We computed band gap, density and volume per atom with BLYP in the unnamed plane-wave code for 7 crystals that contain phosphorus, and the table gives the results. The formula alone gives the mean atomic mass, so that column does not depend on the calculations.

\begin{tabular}{lrrrrr}
\hline
crystal & structure & band gap (eV) & mean atomic mass (u) & density (g/cm³) & volume per atom (Å³) \\
\hline
BPO4 & I-4 & 7.19 & 17.6 & 2.6 & 11.33 \\
AlPO4 & I-4 & 5.56 & 20.3 & 2.0 & 16.66 \\
GaPO4 & I-4 & 4.54 & 27.4 & 2.8 & 16.23 \\
Al3As2P & Imm2 & 1.78 & 43.6 & 3.1 & 23.34 \\
BP & zinc blende & 1.56 & 20.9 & 2.9 & 12.13 \\
Ga3As2P & Imm2 & 0.00 & 65.0 & 4.5 & 24.01 \\
In3As2P & Imm2 & 0.00 & 87.5 & 4.8 & 30.27 \\
\hline
\end{tabular}

Here the band gap decreases step by step as one element moves down its group: BPO4 7.19 eV, AlPO4 5.56 eV, GaPO4 4.54 eV. There is a clear tendency in the table for a higher density to come with a smaller band gap. The tendency does not hold for BPO4 and AlPO4. The density is 2.6 g/cm³ for BPO4 and 2.0 g/cm³ for AlPO4, while the band gap is 7.19 eV and 5.56 eV respectively, so the band gap of BPO4 is larger. If we split the table, the 3 crystals that contain oxygen average 5.76 eV in band gap, the remaining ones 0.83 eV.